# Films with (010) faces: density of states near the Fermi level and work function

This table brings together 16 films with (010) faces and reports their density of states near the Fermi level and work function, which we compute with r2SCAN+SOC in the unnamed code. All calculations start from structures that PBE had already relaxed.

| crystal | crystal structure | film | DOS within 0.2 eV of the Fermi level (states/eV per atom) | work function (eV) |
|---|---|---|---|---|
| Si6Ge2SnC3(010) | Cm | 10.8 Å | 0.200 | 4.9 |
| SiGe2Pb(010) | Pmn2_1 | 8.5 Å | 0.265 | 4.1 |
| Nb3WSi8(010) | Immm | 12.2 Å | 0.375 | 4.3 |
| TiTaAl4(010) | Amm2 | 7.9 Å | 0.463 | 4.4 |
| W2Si3Ge(010) | – | 12 Å, Ge at the surface | 0.495 | 4.3 |
| Pt3Te4Se2(010) | Cm | 6.0 Å | 0.516 | 5.2 |
| VW2N3(010) | Amm2 | 5.7 Å | 0.572 | 4.6 |
| WMoSi2Ge2(010) | Amm2 | 4.6 Å | 0.599 | 4.5 |
| NiPtSi2(010) | Pmc2_1 | 5.9 Å | 0.612 | 4.8 |
| Ru2SbP(010) | Pmn2_1 | 19.4 Å | 0.614 | 4.5 |
| ZrWSi2(010) | Pmc2_1 | 10.0 Å | 0.627 | 3.5 |
| W5Mo(010) | Cmmm | 9.0 Å | 0.633 | 4.9 |
| HfTiSi2(010) | Pmc2_1 | 10.3 Å | 0.643 | 4.0 |
| TaWMo2(010) | Cmm2 | 9.1 Å | 0.713 | 4.7 |
| TiAl4W(010) | Amm2 | 5.8 Å | 0.734 | 4.3 |
| VNiPt(010) | Imm2 | 5.5 Å | 1.566 | 4.5 |

Across the table, the density of states near the Fermi level and the work function appear unrelated.